In this round I calculated density, density of states near the Fermi level and mean nearest-neighbour distance for 10 crystals of space group P2/m using SIESTA with WC, and I list the values here. The mean atomic mass in the table is not a calculated result. It follows directly from the formula of each crystal.

| crystal | density (g/cm³) | DOS within 0.2 eV of the Fermi level (states/eV per atom) | mean atomic mass (u) | mean nearest-neighbour distance (Å) |
|---|---|---|---|---|
| Li2CoGeO4 | 4.862 | 0.375 | 26.2 | 1.9930 |
| CaGa2C2 | 4.620 | 0.321 | 40.7 | 2.1107 |
| Ti4Si3Ge | 4.912 | 0.537 | 43.5 | 2.6071 |
| BaNaSi4 | 3.205 | 0.350 | 45.4 | 2.6340 |
| TiMo3N4 | 8.294 | 0.413 | 49.0 | 2.1454 |
| BaSrSi4 | 3.896 | 0.256 | 56.2 | 2.6717 |
| BaLaSi4 | 4.705 | 0.477 | 64.8 | 2.6453 |
| HfMo3N4 | 10.500 | 0.429 | 65.3 | 2.1812 |
| TaNbMo2 | 11.743 | 0.648 | 116.4 | 2.7500 |
| NbWMo2 | 12.122 | 0.460 | 117.2 | 2.7437 |

I see a general tendency for a higher density to go with a higher density of states near the Fermi level. The trend fails for TiMo3N4 and BaLaSi4. TiMo3N4 leads in density, 8.294 g/cm³ to 4.705 g/cm³, and yet its density of states near the Fermi level of 0.413 states/eV per atom is lower than the 0.477 states/eV per atom of BaLaSi4. TaNbMo2 comes out with the highest density of states near the Fermi level in the table, 0.648 states/eV per atom, while the lowest density of states near the Fermi level, 0.256 states/eV per atom, belongs to BaSrSi4. Li2CoGeO4 and Ti4Si3Ge have nearly the same density (4.862 g/cm³ and 4.912 g/cm³), yet their density of states near the Fermi level differs clearly, at 0.375 states/eV per atom against 0.537 states/eV per atom. Among the crystals that contain molybdenum, 4 in all, the density of states near the Fermi level averages 0.487 states/eV per atom, against 0.386 states/eV per atom for the others.